Computed electron affinity, band gap and ionisation energy of films that contain sulfur

This table collects calculated electron affinity, band gap and ionisation energy for 11 films that contain sulfur. The method throughout is PBE+D3(BJ), and the program is CP2K. Before these calculations, the structures had been relaxed with another method, PBE.

```
crystal,crystal structure,film,electron affinity (eV),band gap (eV),ionisation energy (eV)
CuInS2(11-20),P3m1,5.9 Å,4.59,0.45,5.03
La4S5O(010),Cm,8.6 Å,2.03,2.32,4.35
Zn5TeSe2S2(100),I-4m2,6.1 Å,3.75,1.47,5.22
Cs2SeC2SN2(100),–,"8 Å, Se at the surface",1.47,3.80,5.27
ZnHgS2(11-20),R3m,8.1 Å,4.57,1.36,5.94
Ba2S3(110),I4_1md,4.3 Å,2.54,1.77,4.31
ZnCd2S3(11-20),P3m1,4.1 Å,3.77,2.31,6.09
LaCuSO(100),P4/nmm,6.0 Å,2.67,0.96,3.62
In4CdAs4S(11-20),R3m,6.5 Å,4.30,0.74,5.04
LaLuS3(100),P2_1/m,20.6 Å,3.54,1.97,5.50
LiAlS2(11-20),R3m,5.7 Å,4.20,2.00,6.20
```

As a rule, crystals with a larger band gap have a smaller electron affinity, though the tendency is not strict. LiAlS2(11-20) and LaCuSO(100) show an exception. The band gap is larger for LiAlS2(11-20) (2.00 eV, against 0.96 eV for LaCuSO(100)), yet the electron affinity of LiAlS2(11-20) is larger: 4.20 eV against 2.67 eV.